**Table of defect formation energy and gap between filled and empty levels for point defects in crystals that contain silicon**

The table below lists the defect formation energy and gap between filled and empty levels of 9 point defects in crystals that contain silicon. All values were calculated with r2SCAN in VASP 6.6.1.

```json
[
  {"crystal": "LiGaSiO4", "crystal structure": "C2/m", "defect": "O vacancy (4-fold site), cell of 27 atoms", "defect formation energy (eV)": 5.7, "gap between filled and empty levels (eV)": 3.22},
  {"crystal": "Si5GeN8", "crystal structure": "Pm", "defect": "Kr interstitial, cell of 29 atoms", "defect formation energy (eV)": 5.0, "gap between filled and empty levels (eV)": 4.64},
  {"crystal": "Si4Ge", "crystal structure": "Imma", "defect": "Si vacancy (site 2 of 4), cell of 29 atoms", "defect formation energy (eV)": 3.6, "gap between filled and empty levels (eV)": 0.00},
  {"crystal": "SiGe", "crystal structure": "I-4m2", "defect": "Si vacancy (next to 2 Ge and 2 Si), cell of 29 atoms", "defect formation energy (eV)": 3.6, "gap between filled and empty levels (eV)": 0.00},
  {"crystal": "Si13Ge3", "crystal structure": "R3m", "defect": "Ge vacancy (site 3 of 3), cell of 31 atoms", "defect formation energy (eV)": 3.3, "gap between filled and empty levels (eV)": 0.00},
  {"crystal": "Si4SnC5", "crystal structure": "I-4m2", "defect": "Si-on-C antisite (site 3 of 3), cell of 50 atoms", "defect formation energy (eV)": 3.3, "gap between filled and empty levels (eV)": 0.85},
  {"crystal": "Si5Sn3", "crystal structure": "Pmm2", "defect": "Si-on-Sn antisite (site 1 of 3), cell of 32 atoms", "defect formation energy (eV)": 0.3, "gap between filled and empty levels (eV)": 0.07},
  {"crystal": "SiGeSn2O8", "crystal structure": "Immm", "defect": "Ge-on-Sn antisite, cell of 24 atoms", "defect formation energy (eV)": 0.2, "gap between filled and empty levels (eV)": 1.95},
  {"crystal": "Si7Sn", "crystal structure": "P-43m", "defect": "Si-on-Sn antisite, cell of 64 atoms", "defect formation energy (eV)": -0.7, "gap between filled and empty levels (eV)": 0.47}
]
```

Knowing the gap between filled and empty levels of a crystal here tells one little about its defect formation energy. All defects considered here carry no charge. Their energies refer to atoms exchanged with the pure elements.